Below are 6 crystals that contain tin with their band gaps. We computed them with r2SCANh, using VASP. Geometries were taken from an earlier relaxation with r2SCAN+rVV10. The column with mean atomic mass needs no calculation. The formula fixes it.

\begin{tabular}{lrr}
\hline
crystal & mean atomic mass (u) & band gap (eV) \\
\hline
Ge3SnO6 (R3) & 43 & 3.88 \\
GeSnO3 (R-3) & 48 & 3.59 \\
GeSn3O6 (R3) & 52 & 3.47 \\
Sn2O3 (R-3) & 57 & 3.21 \\
SnSe (Pnma) & 99 & 1.27 \\
Sn2TeSe (Pmn2\_1) & 111 & 0.96 \\
\hline
\end{tabular}

In band gap, Sn2TeSe sits at the bottom with 0.96 eV. Ge3SnO6 sits at the top with 3.88 eV. Sorted by band gap, the crystals are in exactly the reverse order of mean atomic mass. Of the crystals, 3 contain germanium. Their mean band gap is 3.65 eV, against 1.81 eV for the others.